The lattice parameter a and bulk modulus shown below were not measured but calculated, with HSE06 in the unnamed plane-wave code, for 18 crystals of space group Pm-3m.

```
crystal   a (Å)  bulk modulus (GPa)
Ta3VC4     4.39               345.7
HfTa3CN3   4.43               340.7
HfNb3CN3   4.43               324.1
HfV3C4     4.26               303.2
Ta3NbB4    4.58               265.2
TaNb3B4    4.58               256.5
Hf3InN4    4.57               250.4
Ni3PdSi8   5.48               150.5
Al8Co3Ni   5.61               125.4
Y3AlO      4.71                88.3
Lu3MgO     4.72                75.6
Cd8CuPt3   6.39                73.5
Y3MgO      4.83                73.3
Y3ScO      4.88                66.0
Cd8Cu3Pt   6.32                61.9
CdPb3S4    5.86                59.5
La3ScO     5.13                57.4
CdPb3Se4   6.06                52.7
```

If we sort the table by bulk modulus, Ta3VC4 comes out on top with 345.7 GPa, and CdPb3Se4 sits at the bottom with 52.7 GPa. In most cases, the crystal with the higher bulk modulus of a pair is also the one whose lattice parameter a is smaller, so one property tends to fall as the other rises.

Not every pair follows the trend, however. Cd8CuPt3 has a higher bulk modulus than La3ScO, with 73.5 GPa compared with 57.4 GPa, but its lattice parameter a of 6.39 Å is larger than the 5.13 Å of La3ScO. The bulk modulus of Cd8CuPt3 (73.5 GPa) is almost equal to that of Y3MgO (73.3 GPa), and yet their values of lattice parameter a are clearly apart: 6.39 Å for Cd8CuPt3 and 4.83 Å for Y3MgO. The mean bulk modulus is 328.4 GPa for the 4 crystals that contain carbon and 118.3 GPa for the crystals that remain.